Computed electron affinity, band gap and ionisation energy for a set of single layers

For 9 single layers, the electron affinity, band gap and ionisation energy were calculated with rSCAN, using GPAW, and are listed below.

```
crystal,electron affinity (eV),band gap (eV),ionisation energy (eV)
Bi2Se3,5.1,1.1,6.239
Bi2Te3,4.5,1.2,5.677
ZnCdI4,4.0,2.6,6.585
ZnCdCl4,3.5,4.8,8.261
SnSe,3.3,1.5,4.818
GaN,3.1,2.5,5.633
AlN,2.2,3.4,5.608
CdH2O2,1.8,2.9,4.697
BN,0.9,5.2,6.098
```

Across the table, the band gap mostly decreases as the electron affinity increases. ZnCdI4 and SnSe depart from this tendency. The electron affinity of ZnCdI4 is larger (4.0 eV against 3.3 eV), but its band gap is larger (2.6 eV against 1.5 eV).